Sulfur-doped crystals that contain nitrogen: substitution energy and change in volume per atom

SevenNet 0.13.0 was used with SevenNet-0 for all entries. The table holds substitution energy and change in volume per atom. It covers 12 sulfur-doped crystals that contain nitrogen.

| crystal | crystal structure | defect | substitution energy (eV) | change in volume (%) |
|---|---|---|---|---|
| AlGaAsN | R3m | S-doped, cell of 28 atoms | -1.41 | -0.6 |
| Ti6C5N | C2/m | S-doped, cell of 36 atoms | -1.06 | 2.4 |
| GaIn5N6 | Pmm2 | S-doped, cell of 24 atoms | -0.42 | 3.9 |
| Ge5SnN8 | R-3m | S-doped, cell of 28 atoms | 0.59 | 5.5 |
| ScAl5N6 | R3 | S-doped, cell of 24 atoms | 0.90 | 5.4 |
| Hf3TiC2N2 | P4mm | S-doped, cell of 32 atoms | 1.08 | 2.3 |
| YSc2InN4 | Pmmm | S-doped, cell of 32 atoms | 1.13 | 3.5 |
| Zr2Hf2CN3 | R3m | S-doped, cell of 32 atoms | 1.61 | 2.5 |
| Hf8CN4 | R-3m | S-doped, cell of 26 atoms | 1.80 | 2.8 |
| ZrHf3N4 | Pm-3m | S-doped, cell of 32 atoms | 2.24 | 2.6 |
| AlN | P6_3/mmc | S-doped, cell of 32 atoms | 3.04 | 5.3 |
| Si3N4 | P6_3/m | S-doped, cell of 42 atoms | 3.32 | 3.1 |

Among these crystals, S-doped Si3N4 has the highest substitution energy. S-doped AlGaAsN has the lowest one. There is no clear trend between the substitution energy and the change in volume per atom. High and low values are mixed. Each defect is neutral. The energies assume that atoms go to or come from the pure elements.